**Computed volume per atom and band gap of crystals that contain tellurium**

The table below lists the volume per atom and band gap of 10 crystals that contain tellurium, all calculated with PBE in VASP 6.6.1. It is usual for PBE to give band gaps that are smaller than those measured. Calculations of this kind do not show whether all of these crystals can be made, and some of them exist only on paper.

```
crystal      structure  volume per atom (Å³)  band gap (eV)
WTeSe6             R-3                 25.47          0.000
Ga2Ge2Te5           Cm                 28.86          0.000
NiPdTeSe          P3m1                 18.78          0.000
CuAgAs2Te2      Pmn2_1                 27.64          0.000
Ag2Te            F-43m                 24.46          0.000
ZnCd2HgTe4         I-4                 34.57          0.277
Cd4TeSe3            Cm                 31.37          0.317
Ge4SnTe3Se2       I4mm                 27.66          0.334
Ca4Te3Se         Pm-3m                 31.20          1.655
Mg3MnTe4         P-4m2                 33.55          1.760
```

Compare Cd4TeSe3 with Ca4Te3Se. The volume per atom is almost equal (31.37 Å³ against 31.20 Å³), while the band gap is 0.317 eV for the one and 1.655 eV for the other. The volume per atom and the band gap tend to move together. A larger volume per atom usually comes with a larger band gap, but not in every case. ZnCd2HgTe4 does not fit this tendency: its volume per atom is larger than that of Ca4Te3Se (34.57 Å³ against 31.20 Å³), yet its band gap is smaller (0.277 eV against 1.655 eV).